## Calculated minimum direct gap, mean nearest-neighbour distance, electron affinity and ionisation energy for films that contain sulfur

This section looks at 11 films that contain sulfur. For each of them, the minimum direct gap, mean nearest-neighbour distance, electron affinity and ionisation energy were calculated with PBEsol, using the unnamed plane-wave code.

```
crystal            crystal structure    film  minimum direct gap (eV)  mean nearest-neighbour distance (Å)  electron affinity (eV)  ionisation energy (eV)
Mg2Zn4Te3S3(010)                  Cm  18.5 Å                    1.351                                 2.40                    3.92                    5.27
Mg2Zn2SeS3(11-20)               P3m1   9.9 Å                    2.435                                 2.34                    3.43                    5.86
ZnS(11-20)                    P6_3mc   9.5 Å                    2.549                                 2.27                    3.57                    6.12
BeAg2SnS4(100)                   I-4  11.3 Å                    1.224                                 2.21                    4.13                    5.35
Cd6TeS5(100)                      C2  18.9 Å                    1.103                                 2.52                    4.59                    5.69
CdS(10-10)                  wurtzite  10.7 Å                    1.434                                 2.47                    4.50                    5.93
Mg2ZnSe2S(100)                Cmc2_1   6.2 Å                    2.596                                 2.43                    3.25                    5.84
Zn2Cd2SeS3(11-20)                R3m  10.0 Å                    1.679                                 2.38                    4.18                    5.86
AlAgS2(11-20)                   P3m1   8.7 Å                    1.422                                 2.32                    4.41                    5.83
Zn5Te3S2(11-20)                  R3m   6.1 Å                    1.916                                 2.40                    3.75                    5.48
CdHg2Se2S(100)                Cmc2_1  19.2 Å                    0.444                                 2.56                    5.05                    5.49
```

On the whole, the minimum direct gap tends to be smaller where the electron affinity is larger. CdS(10-10) departs from this tendency: its electron affinity is larger than that of BeAg2SnS4(100) (4.50 eV against 4.13 eV), yet its minimum direct gap is larger (1.434 eV against 1.224 eV). Likewise, Zn2Cd2SeS3(11-20) does not follow the pattern when it is compared with Mg2Zn4Te3S3(010). With 4.18 eV for Zn2Cd2SeS3(11-20) and 3.92 eV for Mg2Zn4Te3S3(010), Zn2Cd2SeS3(11-20) has the larger electron affinity, but its minimum direct gap is larger (1.679 eV against 1.351 eV). The electron affinity ranges from 3.25 eV for Mg2ZnSe2S(100) up to 5.05 eV for CdHg2Se2S(100). A mean electron affinity of 3.68 eV is found for the 6 crystals that contain zinc, while the other crystals have a mean of 4.54 eV.